For each of 11 films that contain potassium, the file records the ionisation energy, band gap and electron affinity as calculated with LDA using CP2K 2026.2. The crystal structures had been relaxed beforehand with PBEsol, not with the method used for these calculations.

```
crystal,crystal structure,film,ionisation energy (eV),band gap (eV),electron affinity (eV)
KF(110),rock salt,15.0 Å,5.90,4.86,1.0
K3Na2Cl5(010),Immm,6.1 Å,6.56,4.82,1.7
KBrF6(11-20),R-3,11.3 Å,9.02,3.64,5.4
KTlCl2(10-10),P-3m1,3.7 Å,6.02,3.26,2.8
KLaTiO4(100),P4/nmm,9.5 Å,4.76,2.41,2.3
KLaTi2O6(100),I-42m,10.9 Å,6.48,2.35,4.1
KAlTe2(101),I4/mcm,5.3 Å,4.69,2.12,2.6
K2MnF4(001),I4/mmm,19.7 Å,2.37,1.03,1.3
KTi2AlO6(110),Amm2,6.4 Å,4.08,0.49,3.6
K3Sb(0001),P6_3/mmc,21.4 Å,2.55,0.44,2.1
KTiPBr(11-20),R3m,3.8 Å,3.23,0.15,3.1
```

In most cases, the entries with a higher ionisation energy are also those with a larger band gap. The trend does not hold for KBrF6(11-20) and KF(110). Although KBrF6(11-20) has the higher ionisation energy of the two (9.02 eV versus 5.90 eV), its band gap of 3.64 eV is smaller than that of KF(110) (4.86 eV). KF(110) has the largest band gap of all entries, at 4.86 eV. At the other end is KTiPBr(11-20), with 0.15 eV.